Listed are 13 films with (11-20) faces that contain tellurium with their ionisation energy, electron affinity, surface energy and band gap, all computed at the PBE level in Quantum ESPRESSO 7.5.

<table>
<tr><th>crystal</th><th>crystal structure</th><th>film</th><th>ionisation energy (eV)</th><th>electron affinity (eV)</th><th>surface energy (J/m²)</th><th>band gap (eV)</th></tr>
<tr><td>Zn4CdTe2S3(11-20)</td><td>R3m</td><td>4.1 Å</td><td>5.79</td><td>3.287</td><td>0.155</td><td>2.50</td></tr>
<tr><td>Zn2BeHg2Te5(11-20)</td><td>R3m</td><td>6.6 Å</td><td>5.19</td><td>3.947</td><td>0.149</td><td>1.24</td></tr>
<tr><td>ZnCd3HgTe5(11-20)</td><td>R3m</td><td>6.9 Å</td><td>5.21</td><td>3.934</td><td>0.192</td><td>1.27</td></tr>
<tr><td>Zn4TeSe2S(11-20)</td><td>P3m1</td><td>10.2 Å</td><td>5.37</td><td>3.791</td><td>0.185</td><td>1.58</td></tr>
<tr><td>CdSnTe3(11-20)</td><td>R3m</td><td>6.5 Å</td><td>5.04</td><td>4.779</td><td>0.209</td><td>0.26</td></tr>
<tr><td>Cd5Te4S(11-20)</td><td>R3m</td><td>9.2 Å</td><td>5.42</td><td>4.066</td><td>0.172</td><td>1.35</td></tr>
<tr><td>Zn3Cd2TeS4(11-20)</td><td>R3m</td><td>6.1 Å</td><td>5.61</td><td>3.860</td><td>0.214</td><td>1.75</td></tr>
<tr><td>HgCdTe2(11-20)</td><td>P3m1</td><td>11.7 Å</td><td>5.16</td><td>4.299</td><td>0.125</td><td>0.86</td></tr>
<tr><td>CdPbTeSe(11-20)</td><td>R3m</td><td>6.5 Å</td><td>4.96</td><td>3.336</td><td>0.169</td><td>1.63</td></tr>
<tr><td>Zn3Cd2Te3Se2(11-20)</td><td>R3m</td><td>8.7 Å</td><td>5.44</td><td>3.964</td><td>0.183</td><td>1.47</td></tr>
<tr><td>Mg2Zn2HgTe5(11-20)</td><td>R3m</td><td>9.1 Å</td><td>5.41</td><td>3.905</td><td>0.208</td><td>1.50</td></tr>
<tr><td>ZnCdTe2(11-20)</td><td>P3m1</td><td>6.8 Å</td><td>5.46</td><td>3.588</td><td>0.178</td><td>1.87</td></tr>
<tr><td>Zn5TeSe2S2(11-20)</td><td>R3m</td><td>8.1 Å</td><td>5.55</td><td>3.716</td><td>0.230</td><td>1.83</td></tr>
</table>

Zn4CdTe2S3(11-20) has the highest ionisation energy in the table (5.79 eV), CdPbTeSe(11-20) the lowest ionisation energy (4.96 eV). Where the band gap is larger, the ionisation energy is mostly higher as well. CdPbTeSe(11-20) is an exception: its band gap is larger than that of ZnCd3HgTe5(11-20) (1.63 eV against 1.27 eV), yet its ionisation energy is lower (4.96 eV against 5.21 eV).